Calculations with LDA (VWN) in FLEUR provided the effective electron mass and minimum direct gap of the 13 crystals of three elements in the table. All crystal structures were relaxed beforehand with PBEsol. The mean atomic mass in the table is determined by the composition alone and is not an output of the calculations.

```
crystal	electron mass (mₑ)	minimum direct gap (eV)	mean atomic mass (u)
AlBi3O6 (R3)	1.3	2.349	75.0
TaCoSn (half-Heusler)	1.2	1.470	119.5
SrHfO3 (R3m)	0.5	3.863	62.8
Al4InN5 (R-3m)	0.5	3.259	29.3
SrBrF (P4/nmm)	0.4	4.926	62.2
K4SeS (R-3m)	0.3	2.053	44.6
Al4AsP3 (Amm2)	0.3	1.327	34.5
NaLiSe (P4/nmm)	0.2	2.346	36.3
Mg2HgO3 (P-3m1)	0.2	1.060	49.5
AlIn3O6 (R3)	0.2	1.819	46.7
Al2SbAs (P-4m2)	0.1	0.605	62.7
Al3SbAs2 (P3m1)	0.1	0.553	58.8
KMgBi (P4/nmm)	0.1	0.393	90.8
```

In general, the minimum direct gap is larger where the effective electron mass is larger. Compared with SrBrF, AlBi3O6 has a larger effective electron mass (1.3 mₑ against 0.4 mₑ) and nevertheless a smaller minimum direct gap (2.349 eV against 4.926 eV).

A mean minimum direct gap of 0.828 eV is found for the 3 crystals that contain arsenic, and one of 2.354 eV for the rest. The minimum direct gap ranges from 0.393 eV for KMgBi to 4.926 eV for SrBrF.